### Results for crystals that contain sodium: calculated shear modulus and volume per atom

Calculations with PET-OMat-S in UPET 0.3.1 provided the shear modulus and volume per atom of 17 crystals that contain sodium, which are presented in the following table.

| crystal | structure | shear modulus (GPa) | volume per atom (Å³) |
|---|---|---|---|
| Na3AgI4 | P-43m | 2 | 43.3 |
| NaBiTe2 | P3m1 | 3 | 42.0 |
| NaGeI3 | P2_1/m | 2 | 41.8 |
| NaInS2 | I-42d | 10 | 27.6 |
| Na2In3Sn3 | Pmmm | 14 | 26.6 |
| NaLi2HfCuSe4 | P-42m | 7 | 26.5 |
| Na4AuPd3Pb4 | C222 | 14 | 23.5 |
| KNaLi2Se2 | P4mm | 13 | 23.0 |
| Na4MnNiCl8 | P2/m | 12 | 22.4 |
| Na12Zn2SeS7 | P3m1 | 13 | 22.3 |
| Na4Li8Hg3Pb | Pm-3m | 8 | 21.0 |
| KNa2N9 | C2/m | 8 | 17.0 |
| NaTiBrN | R3m | 36 | 16.6 |
| KNaCr2F8 | Immm | 19 | 15.3 |
| NaCr2AgF8 | Immm | 20 | 14.5 |
| Na3LiGe8N12 | Cm | 79 | 12.3 |
| NaMnO2 | C2/m | 62 | 11.3 |

For most pairs of crystals in the table, the one with the larger volume per atom has the lower shear modulus. One departure from the trend concerns Na2In3Sn3 and Na4Li8Hg3Pb. With 26.6 Å³ against 21.0 Å³, Na2In3Sn3 has the larger volume per atom, but its shear modulus (14 GPa) is higher than that of Na4Li8Hg3Pb (8 GPa). The mean volume per atom is 15.3 Å³ for the 3 entries that contain nitrogen and 25.8 Å³ for all other entries. With a volume per atom of 43.3 Å³, Na3AgI4 stands at the top of the set. NaMnO2 stands at the bottom, with 11.3 Å³.